Minimum direct gap, surface energy, electron affinity and mean nearest-neighbour distance of films with (110) faces

We have now calculated the minimum direct gap, surface energy, electron affinity and mean nearest-neighbour distance for 9 films with (110) faces, using r2SCAN in the unnamed code, and the results are collected in the table.

| crystal | crystal structure | film | minimum direct gap (eV) | surface energy (J/m²) | electron affinity (eV) | mean nearest-neighbour distance (Å) |
|---|---|---|---|---|---|---|
| SnO2(110) | Pbcn | 11.0 Å | 1.778 | 1.50 | 5.713 | 2.015 |
| ThGeO4(110) | I4_1/amd | 12.8 Å | 4.178 | 1.19 | 3.161 | 1.855 |
| TiO2(110) | P4_2/mnm | 9.7 Å | 1.746 | 0.96 | 5.950 | 1.884 |
| CaMgGe(110) | half-Heusler | 4.8 Å | 0.907 | 0.70 | 2.490 | 2.779 |
| InAs(110) | zinc blende | 10.8 Å | 0.954 | 0.58 | 4.138 | 2.630 |
| ZnS(110) | zinc blende | 3.9 Å | 3.331 | 0.44 | 3.006 | 2.244 |
| AgCl(110) | rock salt | 3.9 Å | 2.301 | 0.34 | 4.086 | 2.583 |
| Pb2SeS(110) | P4mm | 9.2 Å | 1.196 | 0.28 | 3.490 | 2.825 |
| WSnO4(110) | I4_1md | 4.8 Å | 3.769 | -0.22 | 2.749 | 1.829 |

Where the minimum direct gap is larger, the mean nearest-neighbour distance is usually smaller. The trend does not hold for ZnS(110) compared with TiO2(110). With 3.331 eV against 1.746 eV, ZnS(110) has the larger minimum direct gap, but its mean nearest-neighbour distance of 2.244 Å is larger than that of TiO2(110), which is 1.884 Å. The 4 crystals that contain oxygen have a mean minimum direct gap of 2.868 eV, compared with 1.738 eV for the rest. Of the crystals in the table, ThGeO4(110) has the largest minimum direct gap, at 4.178 eV, and CaMgGe(110) the smallest, at 0.907 eV.